## Computed lattice parameter b, volume per atom and density for crystals of space group I2_12_12_1

Below are 15 crystals of space group I2_12_12_1 with their lattice parameter b, volume per atom and density. The values come from calculations with PET-MAD-S 1.6, run in UPET. The mean atomic mass was not calculated with the other values. It is taken from the formula.

```
crystal,b (Å),mean atomic mass (u),volume per atom (Å³),density (g/cm³)
InAgTeS,6.3239,95.6,28.8,5.51
MgSiSbAs,6.2160,62.3,26.7,3.88
CdSiSbAs,6.1978,84.3,27.1,5.17
HgSiSbAs,6.1831,106.3,27.2,6.50
GaInSbP,6.0040,84.3,27.0,5.19
LiGaAsCl,5.9582,46.8,22.7,3.41
GaCuAsBr,5.8744,72.0,23.6,5.06
ZnSiSbAs,5.8660,72.5,24.4,4.93
SiGe2Sn,5.8580,73.0,25.0,4.85
Zn3Sn2PbAs2P4,5.7816,76.2,23.9,5.28
SbNO,5.7546,50.6,20.5,4.10
Si3Ge4Sn,5.6966,61.7,23.0,4.45
ScAlGa2P4,5.5989,41.9,21.8,3.19
BeSnTeC,5.2438,66.8,19.3,5.76
BePbTeC,5.1650,89.0,24.1,6.12
```

In general, the larger the volume per atom, the higher the mean atomic mass. This does not hold for MgSiSbAs and Zn3Sn2PbAs2P4. MgSiSbAs has the larger volume per atom of the two, 26.7 Å³ against 23.9 Å³. Its mean atomic mass of 62.3 u is lower than the 76.2 u of Zn3Sn2PbAs2P4. LiGaAsCl and BeSnTeC likewise do not follow the tendency. With 22.7 Å³, the volume per atom of LiGaAsCl is larger than the 19.3 Å³ of BeSnTeC. Its mean atomic mass of 46.8 u is nonetheless lower than 66.8 u.